This table holds the mean nearest-neighbour distance and surface energy of 11 films with (11-20) faces. All values were computed in LAMMPS at the rigid-ion Morse level.

| crystal | crystal structure | film | mean nearest-neighbour distance (Å) | surface energy (J/m²) |
|---|---|---|---|---|
| AlCuO2(11-20) | P6_3/mmc | 5.7 Å | 1.79 | 1.3 |
| ZnGeO3(11-20) | R-3 | 10.1 Å | 1.84 | 1.9 |
| ScAlO3(11-20) | R3c | 5.1 Å | 1.85 | 2.0 |
| ScAlCu2O4(11-20) | P-3m1 | 4.5 Å | 1.85 | 1.2 |
| TiZnO3(11-20) | R-3 | 10.1 Å | 1.89 | 1.7 |
| CuScO2(11-20) | P6_3/mmc | 8.0 Å | 1.92 | 1.2 |
| Sc2O3(11-20) | R3m | 10.2 Å | 2.03 | 1.3 |
| Mg3ZnO4(11-20) | R-3m | 7.5 Å | 2.05 | 2.0 |
| MgNiO2(11-20) | R-3m | 8.9 Å | 2.05 | 2.0 |
| CaSnO3(11-20) | R-3 | 8.3 Å | 2.05 | 1.7 |
| SrCa3O4(11-20) | R-3m | 6.9 Å | 2.36 | 1.3 |

No crystal here has a mean nearest-neighbour distance above that of SrCa3O4(11-20), which is 2.36 Å, and none has one below that of AlCuO2(11-20), which is 1.79 Å. The surface energies do not follow the mean nearest-neighbour distances in any clear way in these data. With a mean nearest-neighbour distance of 2.03 Å for Sc2O3(11-20) and 2.05 Å for MgNiO2(11-20), the two are close in mean nearest-neighbour distance. Their surface energies, 1.3 J/m² and 2.0 J/m², are not.